The maximum zone-centre phonon frequency without LO shift, mean nearest-neighbour distance and minimum optical phonon frequency of 9 crystals of space group I-4 were computed at the SevenNet-0 level with SevenNet 0.13.0. The table below gives the results. The mean atomic mass column followed directly from each formula and was not calculated.

| crystal | mean atomic mass (u) | max. phonon at Γ, no LO shift (cm⁻¹) | mean nearest-neighbour distance (Å) | min. optical phonon at Γ (cm⁻¹) |
|---|---|---|---|---|
| MgAlGaSe4 | 62.4 | 330.3 | 2.458 | 77 |
| AlCu2BS4 | 36.6 | 550.0 | 2.082 | 82 |
| LiLaTe2O8 | 44.1 | 720.8 | 1.963 | -149 |
| YV2InO8 | 36.1 | 774.2 | 1.853 | 110 |
| Sm2NbVO8 | 47.7 | 785.2 | 1.920 | 96 |
| YV2GaO8 | 32.4 | 796.5 | 1.832 | -79 |
| Zr2TiSiO8 | 32.2 | 807.0 | 1.829 | 127 |
| YV2AlO8 | 28.8 | 812.9 | 1.823 | -181 |
| BPO4 | 17.6 | 1089.1 | 1.484 | 202 |

- The mean nearest-neighbour distance mostly fell as the maximum zone-centre phonon frequency without LO shift rose across the table.
- Against this, Sm2NbVO8 had a higher maximum zone-centre phonon frequency without LO shift than YV2InO8 (785.2 cm⁻¹ and 774.2 cm⁻¹), while its mean nearest-neighbour distance was larger (1.920 Å and 1.853 Å).
- Across the table, the mean nearest-neighbour distance ranged from 1.484 Å for BPO4 to 2.458 Å for MgAlGaSe4.
- Down one group of the periodic table, the mean nearest-neighbour distance rose steadily: YV2AlO8 1.823 Å, YV2GaO8 1.832 Å, YV2InO8 1.853 Å.

The table gave phonon frequencies in which negative values represented imaginary modes. These modes indicated an unstable structure in the form considered.